We calculate the distance to the site's neighbours and change in volume per atom of 13 point defects in crystals that contain copper with PBEsol, using Quantum ESPRESSO, and collect the results in the table below.

| crystal | crystal structure | defect | mean distance to neighbours (Å) | change in volume (%) |
|---|---|---|---|---|
| Al2Cu4Pt | R3m | 25% Cd | 2.895 | 11.014 |
| LiCuBr2 | Pmn2_1 | 12.5% Cd | 2.858 | 4.003 |
| In2Cu3Ag3 | Pmm2 | 12.5% Cd | 2.856 | −0.124 |
| AlCuTe2 | P3m1 | Zn-doped, cell of 36 atoms | 2.651 | 0.682 |
| CuPd | CsCl type | Ag-doped, cell of 32 atoms | 2.650 | 1.399 |
| Cu2SeS | P3m1 | 16.7% Sb | 2.527 | 1.465 |
| Cr2CuSe4 | spinel | Ag-doped, cell of 28 atoms | 2.488 | 2.136 |
| CaCuP | P6_3/mmc | 25% Ge | 2.308 | 3.445 |
| Ga2InCuO4 | P-6m2 | P-doped, cell of 32 atoms | 2.210 | 4.014 |
| Cu2O | Pn-3m | 6.25% Ge | 2.115 | 0.737 |
| Ga3InCu4O8 | P-3m1 | 12.5% Cl | 2.090 | 6.770 |
| GaCuO2 | P6_3/mmc | 6.25% F | 2.090 | 2.205 |
| CaCu2O2 | I4_1/amd | 25% Co | 1.795 | 4.037 |

If you sort by distance to the site's neighbours, the changes in volume per atom come out with no clear pattern. Split the table into the 5 crystals that contain oxygen and the rest. The mean distance to the site's neighbours is 2.060 Å in the first group and 2.654 Å in the second. Al2Cu4Pt with 25% Cd and LiCuBr2 with 12.5% Cd have nearly the same distance to the site's neighbours (2.895 Å and 2.858 Å) but clearly different changes in volume per atom: 11.014 % and 4.003 %. Al2Cu4Pt with 25% Cd has the largest distance to the site's neighbours in the table, 2.895 Å, and CaCu2O2 with 25% Co has the smallest, 1.795 Å.